Values of density and minimum optical phonon frequency in crystals of space group P-3m1 that contain sulfur

Calculations with PET-MAD-S 1.6+D3(BJ) in UPET 0.3.1 supplied the density and minimum optical phonon frequency of the 9 crystals of space group P-3m1 that contain sulfur shown in the table.

```
crystal     density (g/cm³)  min. optical phonon at Γ (cm⁻¹)
Bi3Te2S                 7.9                            15.73
TiSn2Se2S4              4.6                            20.89
TiSnS4                  3.9                            32.56
HfSnSe2S2               6.0                            28.20
HfTiS4                  4.7                            32.29
GaInSeS                 4.9                            20.77
HfSeS                   6.8                            15.51
Na3LiS4                 2.1                            60.32
Hf3Se2S4                6.5                            17.25
```

The density ranges from 2.1 g/cm³ for Na3LiS4 to 7.9 g/cm³ for Bi3Te2S. A higher density tends to go with a lower minimum optical phonon frequency, although not in every case. One departure from the trend concerns Bi3Te2S and HfSeS. The density is 7.9 g/cm³ for Bi3Te2S and 6.8 g/cm³ for HfSeS, while the minimum optical phonon frequency is 15.73 cm⁻¹ and 15.51 cm⁻¹ respectively, so the minimum optical phonon frequency of Bi3Te2S is higher.